The values below are calculated, not measured. They give the Young's modulus, c-axis Drude plasma energy and phonon-limited resistivity at 300 K of 6 crystals that contain strontium, from PBEsol runs in the unnamed code. The calculations say nothing about whether each crystal can be made. Some of them exist only on paper.

| crystal | structure | Young's modulus (GPa) | c-axis Drude plasma energy (eV) | resistivity from phonons at 300 K (μΩ cm) |
|---|---|---|---|---|
| SrGa2Pt3 | P6/mmm | 178.9 | 8.661 | 10.14 |
| SrCuAgGe2 | I-4m2 | 100.3 | 6.747 | 11.71 |
| SrAgO2 | P4/mmm | 135.9 | 0.749 | 12.23 |
| SrZnCuGe2 | I-4m2 | 113.2 | 4.196 | 16.49 |
| SrMg2InGe | I4mm | 76.1 | 2.878 | 17.00 |
| SrPdGe3 | I4mm | 89.6 | 4.141 | 18.79 |

Crystals with a higher Young's modulus mostly have a lower phonon-limited resistivity at 300 K. There are exceptions. Among the departures from this tendency is SrAgO2. Its Young's modulus of 135.9 GPa exceeds the 100.3 GPa of SrCuAgGe2, whereas its phonon-limited resistivity at 300 K (12.23 μΩ cm) is higher than the 11.71 μΩ cm found for SrCuAgGe2.